# A table of point defects in crystals that contain titanium with their outward shift of the neighbours, defect formation energy and maximum shift of a host atom

For this exercise, the outward shift of the neighbours, defect formation energy and maximum shift of a host atom of 10 point defects in crystals that contain titanium were calculated with SevenNet-0, using SevenNet 0.13.0, and collected in the table below.

```
crystal   crystal structure                                             defect  mean outward shift of neighbours (Å)  defect formation energy (eV)  max. shift of a host atom (Å)
TiGa3            Cu3Au type                Ga-on-Ti antisite, cell of 32 atoms                                  0.02                           0.8                           0.02
Zr2TiSe6                  –                Ti vacancy, sheet, cell of 35 atoms                                  0.04                           4.7                           0.16
TiTaAl6               P-6m2  Ti-on-Al antisite (site 1 of 2), cell of 24 atoms                                 -0.01                          -0.2                           0.12
TiSn3O8                C222  Ti-on-Sn antisite (site 1 of 2), cell of 36 atoms                                 -0.08                          -4.0                           0.10
TiO                    C2/m          O vacancy (site 3 of 3), cell of 29 atoms                                  0.06                           5.5                           0.12
SrTiO3             P6_3/mmc         Sr vacancy (9-fold site), cell of 29 atoms                                  0.04                           7.9                           0.39
Ti2N               I4_1/amd                        N vacancy, cell of 29 atoms                                  0.02                           0.3                           0.03
HfTi2                 P-3m1       Ti vacancy (next to 12 Ti), cell of 23 atoms                                 -0.01                           1.6                           0.17
TiGa                 P4/mmm                       Ga vacancy, cell of 31 atoms                                 -0.01                           2.2                           0.07
TiAlRu2             Heusler                       Ru vacancy, cell of 31 atoms                                 -0.02                           1.8                           0.02
```

The table showed a tendency for the outward shift of the neighbours to be larger in crystals whose defect formation energy was higher. Comparing the Ru vacancy in TiAlRu2 with the N vacancy in Ti2N gave a counterexample. The defect formation energy of the Ru vacancy in TiAlRu2, 1.8 eV, was higher than that of the N vacancy in Ti2N, 0.3 eV, whereas its outward shift of the neighbours, -0.02 Å, was smaller than the 0.02 Å found for the N vacancy in Ti2N. Reading down the column, we found the highest defect formation energy for the Sr vacancy in SrTiO3 (7.9 eV) and the lowest defect formation energy for the Ti-on-Sn antisite in TiSn3O8 (-4.0 eV).